For 10 crystals of three elements we calculated the density, band gap and shortest interatomic distance with r2SCAN, using the unnamed plane-wave code, and the results are collected in the table below.

```
crystal	density (g/cm³)	band gap (eV)	shortest distance (Å)
Tl3VSe4 (I-43m)	6.8	1.82	2.28
SrVO3 (cubic perovskite)	5.5	0.00	1.92
LiAlH4 (I4_1/a)	1.2	4.56	1.63
HfCdO3 (cubic perovskite)	8.3	0.00	2.04
Sr3BiN (Pm-3m)	5.7	0.60	2.61
RbGeF3 (cubic perovskite)	4.1	2.06	2.21
KNbO3 (cubic perovskite)	4.7	1.95	2.00
MgAl2C2 (P-3m1)	3.0	2.13	2.00
Li2PdO3 (C2/m)	5.2	1.89	2.01
NaNbO3 (cubic perovskite)	4.4	2.09	1.97
```

On the whole, crystals with a higher density tend to have a smaller band gap, although the trend is not without exceptions. Tl3VSe4 and SrVO3 go against this tendency: with a density of 6.8 g/cm³, Tl3VSe4 exceeds SrVO3 (5.5 g/cm³) in this respect, yet its band gap, 1.82 eV, is larger than that of SrVO3, 0.00 eV.